Results for point defects in crystals that contain gallium: outward shift of the neighbours and maximum shift of a host atom

For 12 point defects in crystals that contain gallium, the table gives the outward shift of the neighbours and maximum shift of a host atom as calculated with SevenNet-l3i5. The calculations were run in SevenNet.

| crystal | crystal structure | defect | mean outward shift of neighbours (Å) | max. shift of a host atom (Å) |
|---|---|---|---|---|
| Al3Ga4As7 | R3m | Ga-on-As antisite (site 6 of 7), cell of 56 atoms | 0.018 | 0.05 |
| GaAlN2 | P3m1 | Al-on-Ga antisite (site 1 of 3), cell of 48 atoms | -0.047 | 0.06 |
| Ga6AsP5 | Pmm2 | As-on-P antisite (site 3 of 3), cell of 24 atoms | 0.068 | 0.07 |
| Ga2AsP | F-43m | P-on-Ga antisite (next to 2 As and 2 P), cell of 32 atoms | -0.020 | 0.09 |
| GaInCu2O4 | Pmma | Cu vacancy (site 2 of 2), cell of 31 atoms | 0.082 | 0.11 |
| Ga7Pd3 | Im-3m | Ga-on-Pd antisite, cell of 40 atoms | 0.077 | 0.16 |
| Ga4AsP3 | R-3m | P-on-Ga antisite (next to 1 Ga and 3 P), cell of 32 atoms | 0.097 | 0.17 |
| Al2GaIn3N6 | P3m1 | Al-on-In antisite (site 2 of 3), cell of 36 atoms | -0.221 | 0.23 |
| AlGaIn2O6 | P-6m2 | O vacancy (next to 1 Ga and 3 In), cell of 29 atoms | -0.022 | 0.26 |
| GaInP2 | R3m | In-on-P antisite (next to 1 Ga and 3 In), cell of 28 atoms | 0.208 | 0.34 |
| AlGa2InO6 | Cm | O vacancy (next to 1 Ga and 2 In), cell of 29 atoms | -0.197 | 0.34 |
| GaInO3 | R-3 | O vacancy, cell of 39 atoms | -0.027 | 0.47 |

The two ends of the maximum shift of a host atom column are the O vacancy in GaInO3, whose value of 0.47 Å is the largest, and the Ga-on-As antisite in Al3Ga4As7, whose value of 0.05 Å is the smallest. The values in the table do not show any clear tendency linking the outward shift of the neighbours with the maximum shift of a host atom. If only the 6 crystals that contain indium are considered, the mean maximum shift of a host atom is 0.29 Å. The remaining crystals give a mean of 0.10 Å.